For 12 crystals of space group Cmcm that contain oxygen, we calculated the volume per atom and band gap with PBE, using VASP 6.6.1, and collect the results in the following table.

| crystal | volume per atom (Å³) | band gap (eV) |
|---|---|---|
| LiMgVO4 | 11.049 | 3.3 |
| CaNi2O4 | 10.157 | 0.0 |
| MgSn2O5 | 13.507 | 1.8 |
| LiCuO | 13.228 | 1.0 |
| SrCuO2 | 14.804 | 0.0 |
| HgIrO3 | 13.487 | 0.0 |
| Y2TiO5 | 14.780 | 3.2 |
| CaCoSO | 15.504 | 0.0 |
| BaSrZr2O6 | 14.657 | 3.4 |
| MgSeO4 | 12.727 | 2.9 |
| Y3TaO7 | 13.421 | 3.5 |
| MoTeO6 | 13.852 | 0.2 |

Knowing the band gap of a crystal in this set tells one little about its volume per atom. If the table is split into the 3 crystals that contain magnesium and the others, the mean band gap is 2.7 eV for the first group and 1.3 eV for the second.